Crystals of space group F-43m that contain oxygen: minimum optical phonon frequency, formation energy and lattice parameter a

Listed here are 13 crystals of space group F-43m that contain oxygen and their minimum optical phonon frequency, formation energy and lattice parameter a, each value calculated by SevenNet with SevenNet-l3i5.

| crystal | min. optical phonon at Γ (cm⁻¹) | formation energy (eV/atom) | a (Å) |
|---|---|---|---|
| CaRuPbBiO6 | -231.06 | -1.25 | 8.39 |
| Cd4SiSnO8 | 50.23 | -1.45 | 9.09 |
| BaCaRuBO6 | -693.87 | -1.58 | 7.60 |
| Zn4SiSnO8 | 70.22 | -1.64 | 8.54 |
| MgIn4CdO8 | 79.67 | -1.66 | 9.20 |
| MgZnGa4O8 | 118.68 | -1.95 | 8.46 |
| CaZrRuPbO6 | -176.94 | -2.03 | 8.13 |
| KCaZrBiO6 | -188.72 | -2.10 | 8.39 |
| NdTaZnPbO6 | -240.67 | -2.25 | 8.08 |
| HfGeO4 | -39.92 | -2.48 | 8.50 |
| CaNdTaZnO6 | -257.21 | -2.62 | 8.00 |
| BaSrTaInO6 | -123.44 | -2.66 | 8.33 |
| HfSiO4 | 39.34 | -3.07 | 8.25 |

The minimum optical phonon frequency of MgZnGa4O8, 118.68 cm⁻¹, is the highest in the table. That of BaCaRuBO6, -693.87 cm⁻¹, is the lowest. Crystals with a larger lattice parameter a mostly have a higher minimum optical phonon frequency, with some exceptions. One exception: the lattice parameter a of Cd4SiSnO8 is larger than that of MgZnGa4O8, 9.09 Å against 8.46 Å, yet its minimum optical phonon frequency, 50.23 cm⁻¹, is lower than 118.68 cm⁻¹. Likewise, CaRuPbBiO6 has a larger lattice parameter a than HfSiO4 (8.39 Å vs. 8.25 Å) but a lower minimum optical phonon frequency (-231.06 cm⁻¹ vs. 39.34 cm⁻¹). For the 3 crystals that contain ruthenium, mean minimum optical phonon frequency is -367.29 cm⁻¹. For all others it is -49.18 cm⁻¹.

Negative frequencies in the table stand for imaginary modes, so the structure is not stable in this form.